# Crystals of two elements and their calculated mean nearest-neighbour distance, elastic constant C11 and minimum optical phonon frequency

The following table summarizes the mean nearest-neighbour distance, elastic constant C11 and minimum optical phonon frequency of 6 crystals of two elements, as calculated with VASP 6.6.1 at the PBEsol level.

| crystal | structure | mean nearest-neighbour distance (Å) | C11 (GPa) | min. optical phonon at Γ (cm⁻¹) |
|---|---|---|---|---|
| AlNi3 | Cu3Au type | 2.488 | 268.21 | 212.2 |
| Ni4Re | I4/m | 2.483 | 404.19 | 180.5 |
| Bi3Sb5 | R3m | 2.961 | 93.56 | 32.9 |
| TaGa3 | I4/mmm | 2.671 | 247.90 | 84.7 |
| GeO2 | P4_12_12 | 1.753 | 46.03 | 71.3 |
| Si7C | P-4m2 | 2.211 | 191.21 | 103.7 |

The highest elastic constant C11 in the table is found for Ni4Re (404.19 GPa), and the lowest for GeO2 (46.03 GPa). In most cases, the elastic constant C11 is higher where the minimum optical phonon frequency is higher. An exception is found for AlNi3 and Ni4Re. The minimum optical phonon frequency of AlNi3 is higher (212.2 cm⁻¹ against 180.5 cm⁻¹), yet its elastic constant C11 is lower (268.21 GPa against 404.19 GPa).